The table lists the minimum direct gap, in-plane Young's modulus and mean nearest-neighbour distance of 6 single layers. All values were calculated with rev-vdW-DF2 in CP2K 2026.2.

```
crystal  minimum direct gap (eV)  in-plane Young's modulus (N/m)  mean nearest-neighbour distance (Å)
TaSbC2                       1.9                          135.87                                 2.10
VSbC2                        1.4                          129.56                                 2.02
NbSbC2                       1.7                          125.09                                 2.11
SiGeCS                       1.4                           88.73                                 1.98
SiSnCS                       1.1                           64.40                                 2.03
SiPbCS                       0.5                           47.20                                 2.05
```

As a rule, a higher in-plane Young's modulus goes with a larger minimum direct gap in this table. An exception is VSbC2. Its in-plane Young's modulus of 129.56 N/m is higher than the 125.09 N/m of NbSbC2. Its minimum direct gap of 1.4 eV is smaller than the 1.7 eV of NbSbC2. The mean in-plane Young's modulus is 66.78 N/m for the 3 crystals that contain sulfur. It is 130.17 N/m for the others. The highest in-plane Young's modulus in the table belongs to TaSbC2, at 135.87 N/m. The lowest belongs to SiPbCS, at 47.20 N/m.